### Notes on volume per atom and formation energy in crystals of space group Pmm2

The table lists volume per atom and formation energy for 7 crystals of space group Pmm2, all calculated with PBEsol in VASP.

```
crystal	volume per atom (Å³)	formation energy (eV/atom)
HfTiMo2N4	10.0	-1.214
Zn3Pt3As2	15.3	-0.161
Zn3Pd3As2	15.0	-0.243
Nb2S5	22.1	-0.624
TiNbW2C4	10.6	-0.180
AlGaIn2P4	22.7	-0.327
Al3GaSbAs3	24.4	-0.296
```

Plotted against the volume per atom, the formation energy would show no clear pattern for these entries. Range of volume per atom: from 10.0 Å³ for HfTiMo2N4 up to 24.4 Å³ for Al3GaSbAs3.